# Calculated density, formation energy and mean nearest-neighbour distance of crystals that contain tellurium

This table holds calculated density, formation energy and mean nearest-neighbour distance for 13 crystals that contain tellurium. The method is PBEsol, and the program is the unnamed code. The mean atomic mass is derived from the formula alone.

\begin{tabular}{lrrrrr}
\hline
crystal & structure & density (g/cm³) & formation energy (eV/atom) & mean nearest-neighbour distance (Å) & mean atomic mass (u) \\
\hline
K2TiTeO6 & Amm2 & 4.706 & -1.89 & 2.0362 & 34.97 \\
Co3Ni3Sn4Te2S2 & Cm & 8.162 & -0.26 & 2.3452 & 81.93 \\
Ga2TeSe2 & I4\_1md & 5.005 & -0.47 & 2.4493 & 85.00 \\
Zn2Cd3TeS4 & I-4m2 & 5.015 & -0.61 & 2.4499 & 72.38 \\
MnPtTeSe & Pmma & 9.660 & -0.13 & 2.6095 & 114.15 \\
ScZn2Te3F & P-6m2 & 6.638 & -1.02 & 2.6422 & 82.50 \\
Zn3PbTe4 & P-43m & 5.901 & -0.24 & 2.7184 & 114.22 \\
Mg2CdHg2Te5 & C222 & 5.870 & -0.46 & 2.7968 & 120.02 \\
Mg4CdHg5Te10 & C2 & 6.080 & -0.43 & 2.7973 & 124.43 \\
In3Te2S & I4/mmm & 6.484 & -0.31 & 2.8560 & 105.29 \\
Sn4TeS3 & R-3m & 5.720 & -0.41 & 2.9099 & 87.33 \\
Pb4TeS3 & R-3m & 7.958 & -0.50 & 2.9900 & 131.57 \\
TlBiTe2 & I4/mcm & 8.367 & -0.14 & 3.1650 & 167.14 \\
\hline
\end{tabular}

The largest mean nearest-neighbour distance belongs to TlBiTe2 (3.1650 Å), the smallest to K2TiTeO6 (2.0362 Å). By and large, the crystals with the larger mean nearest-neighbour distance are also those with the higher mean atomic mass. Against this tendency, the mean nearest-neighbour distance of Sn4TeS3 exceeds that of Zn3PbTe4 (2.9099 Å against 2.7184 Å), while its mean atomic mass is lower: 87.33 u against 114.22 u.